## Elastic constant C12, density, minimum optical phonon frequency and transverse speed of sound in crystals of three elements

For 10 crystals of three elements I give here the elastic constant C12, density, minimum optical phonon frequency and transverse speed of sound. The values come from my own calculations with SevenNet-l3i5, run in SevenNet.

```
crystal           C12 (GPa)  density (g/cm³)  min. optical phonon at Γ (cm⁻¹)  transverse speed of sound (km/s)
TaNbN2 (P4/mmm)         367             11.5                             -170                              1.65
La3TiO6 (P-62m)          71              4.5                               74                              1.93
In2SbP (R3m)             30              5.0                               45                              1.94
BaPbF4 (R-3m)            48              6.0                               29                              1.99
SrPbF4 (R-3m)            46              5.9                               64                              2.20
ZrW2Si2 (I4/mmm)        149              9.9                               63                              2.30
Sc6AsN5 (P31m)          107              3.6                              113                              2.82
Co2Ni2Pd (R-3m)         138              9.6                               71                              2.90
MgGeN2 (R-3m)           148              5.3                              161                              4.07
Ti3NbN4 (Pm-3m)         184              6.1                              163                              4.49
```

I find the highest transverse speed of sound for Ti3NbN4 and the lowest for TaNbN2, at 4.49 km/s and 1.65 km/s respectively. On the whole, the minimum optical phonon frequency is higher where the transverse speed of sound is higher. The tendency does not hold for ZrW2Si2 and La3TiO6: with 2.30 km/s the transverse speed of sound of ZrW2Si2 is higher than the 1.93 km/s of La3TiO6, while the minimum optical phonon frequency of ZrW2Si2, 63 cm⁻¹, is lower than that of La3TiO6, 74 cm⁻¹. Where the table gives a phonon frequency below zero, I mean an imaginary frequency by it, and I read it as a sign that the structure is not stable in this form.